For 16 films with (001) faces we ran HSE06@PBE calculations in GPAW. The table shows the resulting minimum direct gap and ionisation energy. The geometries come from an earlier relaxation with r2SCAN.

| crystal | crystal structure | film | minimum direct gap (eV) | ionisation energy (eV) |
|---|---|---|---|---|
| PbS(001) | rock salt | 14.8 Å | 1.2 | 4.612 |
| AlGaS3(001) | C2/m | 6.8 Å | 3.3 | 7.336 |
| NaMgSb(001) | P4/nmm | 7.6 Å | 1.8 | 3.407 |
| LuAgSe2(001) | P2_12_12_1 | 6.7 Å | 3.6 | 6.878 |
| CsReO4(001) | I4_1/amd | 11.0 Å | 5.9 | 8.551 |
| InCl(001) | Cmcm | 11.2 Å | 2.5 | 5.460 |
| RuSe2(001) | Pa-3 | 9.0 Å | 1.4 | 5.505 |
| LiBr(001) | rock salt | 8.3 Å | 6.0 | 7.387 |
| HfSe2(001) | P2_1/c | 9.9 Å | 1.9 | 5.720 |
| YAsO4(001) | I4_1/a | 5.6 Å | 5.8 | 8.711 |
| MgSe(001) | rock salt | 10.9 Å | 3.3 | 5.923 |
| Ta2O5(001) | C2/c | 5.4 Å | 4.6 | 8.637 |
| GeSnO4(001) | I4_1/a | 5.4 Å | 3.2 | 9.097 |
| MgS(001) | rock salt | 7.8 Å | 4.3 | 6.230 |
| AgCl(001) | rock salt | 13.6 Å | 3.9 | 6.590 |
| BeO(001) | P4_2/mnm | 5.4 Å | 7.0 | 8.390 |

The largest minimum direct gap in the table belongs to BeO(001) (7.0 eV). The smallest minimum direct gap belongs to PbS(001) (1.2 eV). If you compare pairs of crystals, the one with the higher ionisation energy mostly also has the larger minimum direct gap. Not every pair follows this. For GeSnO4(001) the ionisation energy is 9.097 eV and the minimum direct gap is 3.2 eV. For LiBr(001) they are 7.387 eV and 6.0 eV. So the higher ionisation energy here comes with the smaller minimum direct gap. AlGaS3(001) and LiBr(001) almost match in ionisation energy, at 7.336 eV and 7.387 eV, but differ clearly in minimum direct gap, at 3.3 eV and 6.0 eV.